## Results for crystals that contain sulfur: minimum direct gaps

The table lists the minimum direct gaps of 10 crystals that contain sulfur, calculated with WC in Quantum ESPRESSO 7.5. Before these calculations, all structures had been relaxed with PBE. The column for mean atomic mass is taken from the formula of each crystal rather than calculated.

```
crystal	minimum direct gap (eV)	mean atomic mass (u)
Pb2SeS (Pmmn)	0.338	131.4
CdPb2S3 (P-3m1)	0.575	103.8
CuAg2TeS3I (Cm)	0.639	78.7
Mg2TeS (P4/mmm)	1.160	52.1
Pb7SeS6 (R3m)	1.259	123.0
MgZn3Se2S2 (P3m1)	1.278	55.3
Li2CuTeS3I (Cm)	1.280	53.5
Na4SeS (Amm2)	1.309	33.8
Mg5SeS4 (R3m)	2.482	32.9
CdSO4 (Pmn2_1)	3.092	34.7
```

Crystals with a higher mean atomic mass mostly have a smaller minimum direct gap. The tendency does not hold for Pb7SeS6 and CuAg2TeS3I. With a mean atomic mass of 123.0 u against 78.7 u, Pb7SeS6 still has a minimum direct gap of 1.259 eV, which is larger than the 0.639 eV of CuAg2TeS3I. A further case is MgZn3Se2S2 against Mg2TeS: mean atomic mass of 55.3 u for MgZn3Se2S2 and 52.1 u for Mg2TeS, so MgZn3Se2S2 has the higher mean atomic mass, whereas the minimum direct gap of MgZn3Se2S2 is larger (1.278 eV against 1.160 eV).

Some of these crystals exist only on paper, and calculations of this kind cannot tell whether they can be made.